## Crystals that contain indium and their density, formation energy and mean nearest-neighbour distance

Here we collect the density, formation energy and mean nearest-neighbour distance of 14 crystals that contain indium. The values come from calculations with PET-OMAD-S, run in UPET 0.3.1. The mean atomic mass comes from the chemical formula, not from the calculations.

| crystal | structure | density (g/cm³) | formation energy (eV/atom) | mean atomic mass (u) | mean nearest-neighbour distance (Å) |
|---|---|---|---|---|---|
| InIrBi | half-Heusler | 12.6 | -0.039 | 172.01 | 2.8075 |
| InCuAu2Sn | P3m1 | 11.8 | -0.097 | 138.20 | 2.6994 |
| Zr2HfIn3C6 | Pm | 8.2 | 0.378 | 64.79 | 2.3148 |
| YScInN3 | Cmcm | 6.3 | -1.217 | 48.45 | 2.2425 |
| In2Cu2Te3S | C2 | 5.9 | -0.273 | 96.45 | 2.4433 |
| AlGa4InN6 | Cm | 5.9 | -0.624 | 42.06 | 1.9428 |
| Zn3InAs2P | P-6m2 | 5.7 | -0.049 | 70.25 | 2.4697 |
| InSi | I-4m2 | 5.7 | 0.356 | 71.45 | 2.7662 |
| Al3InN4 | I4/mmm | 5.5 | -0.822 | 31.47 | 2.0454 |
| KGa2In2 | I4/mmm | 5.4 | -0.144 | 81.64 | 2.8494 |
| GaInAsP | P3m1 | 5.0 | -0.232 | 72.61 | 2.4309 |
| Ga3InP4 | P-4m2 | 4.4 | -0.337 | 55.99 | 2.3847 |
| Al2GaInAsP3 | Ima2 | 3.8 | -0.394 | 50.79 | 2.4030 |
| LiInS2 | I-42d | 3.4 | -0.949 | 46.47 | 2.4288 |

There is a trend between the formation energy and the mean atomic mass. Crystals with a higher formation energy mostly show a higher mean atomic mass. Zr2HfIn3C6 and In2Cu2Te3S go against this trend. Zr2HfIn3C6 has the higher formation energy of the two, 0.378 eV/atom against -0.273 eV/atom. Yet its mean atomic mass is lower: 64.79 u against 96.45 u.